### Computed mean nearest-neighbour distance, formation energy and band gap for crystals that contain oxygen

The mean nearest-neighbour distance, formation energy and band gap below are computed values. We got them with r2SCAN+rVV10 in VASP, for 11 crystals that contain oxygen.

| crystal | structure | mean nearest-neighbour distance (Å) | formation energy (eV/atom) | band gap (eV) |
|---|---|---|---|---|
| CrWO6 | Amm2 | 1.7131 | −1.87 | 1.20 |
| VCrO3 | R3c | 1.9666 | −2.57 | 0.41 |
| CaTiO3 | R-3 | 1.9671 | −3.47 | 4.07 |
| GaCuO2 | P4mm | 1.9771 | −0.92 | 0.00 |
| Zr3TiO8 | I-42m | 1.9835 | −3.74 | 3.83 |
| MgSnO3 | P4mm | 1.9977 | −2.03 | 1.91 |
| PtIrO4 | P-3m1 | 2.0269 | −0.65 | 0.00 |
| ZnCdO2 | P4/mmm | 2.1028 | −1.20 | 0.00 |
| Ce2TiO6 | P-3m1 | 2.1646 | −3.53 | 1.25 |
| HfGeO3 | cubic perovskite | 2.1963 | −2.38 | 1.77 |
| YMgNO | P4/mmm | 2.2542 | −2.41 | 1.52 |

Which crystal has the highest formation energy? That's PtIrO4, at −0.65 eV/atom. The lowest belongs to Zr3TiO8, at −3.74 eV/atom. The formation energy and the band gap mostly pull in opposite directions. The crystals with the higher formation energy tend to have the smaller band gap. The trend isn't perfect. Compare MgSnO3 with VCrO3. Formation energy: −2.03 eV/atom and −2.57 eV/atom. Band gap: 1.91 eV and 0.41 eV. So MgSnO3 has the higher formation energy, but its band gap is larger. One more case is HfGeO3 against Ce2TiO6. The formation energy goes −2.38 eV/atom for HfGeO3 and −3.53 eV/atom for Ce2TiO6. The band gap goes 1.77 eV for HfGeO3 and 1.25 eV for Ce2TiO6. So HfGeO3 has the higher formation energy, but its band gap is larger.